Calculations with PBE in VASP gave the density, net spin moment per atom, density of states near the Fermi level and degree of spin polarisation near the Fermi level shown here. The table contains 7 crystals of four elements.

| crystal | density (g/cm³) | net moment per atom (μB) | DOS within 0.2 eV of the Fermi level (states/eV per atom) | degree of spin polarisation (%) |
|---|---|---|---|---|
| TiNbSn2O6 (P4/mmm) | 6.101 | 0.01 | 0.28 | 4.1 |
| NbFePb2O6 (Amm2) | 8.183 | 0.43 | 0.26 | 59.5 |
| ZrHfVO6 (P3m1) | 7.424 | 0.11 | 0.34 | 100.0 |
| LaLuCrGa6 (F-43m) | 7.427 | 0.20 | 0.44 | 32.9 |
| Co3Si2SeS (R3m) | 6.122 | 0.11 | 0.54 | 23.9 |
| V2NiPt3Si2 (Pm) | 11.772 | 0.08 | 0.78 | 5.5 |
| Nd2VCrO6 (P4/mmm) | 7.024 | 1.01 | 1.53 | 80.9 |

V2NiPt3Si2 has the highest density, with 11.772 g/cm³. TiNbSn2O6 has the lowest, with 6.101 g/cm³. No clear link between the net spin moment per atom and the density appears in these data. Whether all of these crystals can be produced is not settled by these calculations. Some are known only as computed structures.